For 9 crystals of space group Fm-3m that contain oxygen, the table reports the density of states near the Fermi level, degree of spin polarisation near the Fermi level and net spin moment per atom as calculated with SCAN in VASP 6.6.1. The crystal structures come from an earlier relaxation with a different method, PBEsol.

| crystal | DOS within 0.2 eV of the Fermi level (states/eV per atom) | degree of spin polarisation (%) | net moment per atom (μB) |
|---|---|---|---|
| La2AlFeO6 | 0.47 | 100.00 | 0.100 |
| Sr2CoWO6 | 0.45 | 100.00 | 0.300 |
| Sr2HgOsO6 | 0.44 | 100.00 | 0.200 |
| Sr2CdOsO6 | 0.39 | 100.00 | 0.200 |
| La2AlRuO6 | 0.30 | 98.33 | 0.100 |
| ReWPb2O6 | 0.23 | 81.62 | 0.106 |
| SrRu2PbO6 | 0.21 | 89.45 | 0.400 |
| Sr2CuWO6 | 0.20 | 100.00 | 0.100 |
| Sr2CuSbO6 | 0.18 | 59.67 | 0.198 |

- The density of states near the Fermi level and the degree of spin polarisation near the Fermi level mostly rise together: a higher density of states near the Fermi level usually comes with a higher degree of spin polarisation near the Fermi level.
- Against the trend, the degree of spin polarisation near the Fermi level of La2AlRuO6 is lower than that of Sr2CuWO6, 98.33 % against 100.00 %, although its density of states near the Fermi level is higher, 0.30 states/eV per atom against 0.20 states/eV per atom.
- The table places La2AlFeO6 at the top in density of states near the Fermi level with 0.47 states/eV per atom and Sr2CuSbO6 at the bottom with 0.18 states/eV per atom.